Crystals of space group R3m: bulk modulus, Young's modulus and volume per atom

For 16 crystals of space group R3m, the bulk modulus, Young's modulus and volume per atom were calculated with PET-OMAD-S in UPET 0.3.1, and the results are collected below.

```
crystal,bulk modulus (GPa),Young's modulus (GPa),volume per atom (Å³)
ZrVCN,253,387.6,10.35
CaZrPN,117,169.4,16.38
AlBP2,104,158.0,15.78
Ga7As3N4,102,111.2,15.72
AlBAs2,85,124.4,18.17
Al2GaInP4,76,97.9,21.55
Al3GaSbAs3,61,86.6,24.34
Al3Ga2SbAs4,60,84.1,24.02
Ge2Pb5C3,56,47.5,22.78
Ga2In3Sb4N,49,45.1,27.95
MgCdSe2,49,36.4,27.16
Hg2TeS,46,32.7,29.88
GaIn4Sb5,42,54.4,33.41
SnPb6Te6Se,41,53.3,32.35
K4CdAsP,16,19.6,36.20
Cs4SnTe3S,11,13.4,45.54
```

Crystals with a higher bulk modulus tend to have a smaller volume per atom. CaZrPN and Ga7As3N4 provide a counterexample. The bulk modulus of CaZrPN is higher (117 GPa against 102 GPa), but the volume per atom of CaZrPN is larger (16.38 Å³ against 15.72 Å³). If we separate the 4 crystals that contain nitrogen from the rest, their mean bulk modulus is 130 GPa, compared with 54 GPa for the rest.